Log entry: change in volume per atom, distance to the site's neighbours and maximum atomic spin moment of point defects in crystals that contain nickel

For 10 point defects in crystals that contain nickel I ran PBE calculations in VASP to get the change in volume per atom, distance to the site's neighbours and maximum atomic spin moment. The values are in the table.

```
crystal      crystal structure                                           defect  change in volume (%)  mean distance to neighbours (Å)  max. spin moment of an atom (μB)
MnNiCu2As2              P2_1/m                                           25% Sb                 2.719                           2.7231                               3.5
Mn2Ni3Pd3                P-4m2                       Ti-doped, cell of 32 atoms                 0.055                           2.6919                               3.8
MnNi2Sb                Heusler                                         6.25% Li                 0.540                           2.6721                               3.6
MnFeNi2                 P4/mmm                                         12.5% Cu                 0.661                           2.5820                               3.4
MnFe2Co2Ni7               Pmmm                                         14.3% Cu                 0.832                           2.5450                               3.3
Ni                         fcc                       Pd-doped, cell of 27 atoms                 1.749                           2.5397                               0.7
FeNi3                   I4/mmm                                           20% Zn                 0.612                           2.5309                               2.8
CoNiCu                    P3m1                                         11.1% Fe                 0.398                           2.5190                               2.7
Fe3Co2Ni                P4/mmm  8.33% Cu, −3% biaxial strain in the (001) plane                -0.563                           2.4836                               2.8
BaNiS2                  P4/nmm                                           25% Al                 3.611                           2.3638                               0.7
```

The distance to the site's neighbours runs from 2.3638 Å for BaNiS2 with 25% Al up to 2.7231 Å for MnNiCu2As2 with 25% Sb. I see a tendency for the distance to the site's neighbours to be larger where the maximum atomic spin moment is larger. I note Fe3Co2Ni with 8.33% Cu as an exception. Against Pd-doped Ni, it has the larger maximum atomic spin moment (2.8 μB against 0.7 μB), while its distance to the site's neighbours is smaller (2.4836 Å against 2.5397 Å). Taking only the 5 crystals that contain manganese, I get a mean distance to the site's neighbours of 2.6428 Å. The others give 2.4874 Å.